Computed values for crystals that contain scandium: density and mean nearest-neighbour distance

The following table contains the density and mean nearest-neighbour distance of 17 crystals that contain scandium. None of the values are measured. They were obtained from calculations with MACE-MPA-0 in MACE. The mean atomic mass needs no calculation, since it is determined by the formula of each crystal.

```
crystal	structure	density (g/cm³)	mean nearest-neighbour distance (Å)	mean atomic mass (u)
ScVPt2	Amm2	12.193	2.68	122
Sc2In2CdHgC4	P-4m2	6.406	2.42	68
ScGa3	Cu3Au type	6.007	2.92	64
Sc3Co2Ge3	Cmcm	5.959	2.51	59
YScIn2N4	Cmmm	6.668	2.32	52
YScTa2O8	C2	7.191	1.97	52
ScTaO4	I4_1/a	7.143	1.95	48
ScInN2	I4_1/amd	6.371	2.25	47
Sc2GaIn2N5	Cm	6.506	2.22	46
Sc3InO6	Pc	4.835	2.09	35
YSc2Al2GaN6	C2	4.928	2.10	32
YSc3O6	R3	4.209	2.10	32
Sc3GaO6	R32	4.346	2.04	30
ScVO4	I4_1/a	4.068	1.83	27
ScPO4	I4_1/amd	3.544	1.66	23
LiScO2	P6_3/mmc	2.716	1.87	21
ScAl2BN4	Pm	3.317	1.76	21
```

The largest mean nearest-neighbour distance in the table belongs to ScGa3 (2.92 Å), while ScPO4 has the smallest (1.66 Å). In general, the mean nearest-neighbour distance is larger where the mean atomic mass is higher, with some exceptions. The comparison of ScTaO4 with YSc2Al2GaN6 runs against this pattern. Although ScTaO4 has a higher mean atomic mass (48 u versus 32 u), its mean nearest-neighbour distance of 1.95 Å is smaller than that of YSc2Al2GaN6 (2.10 Å).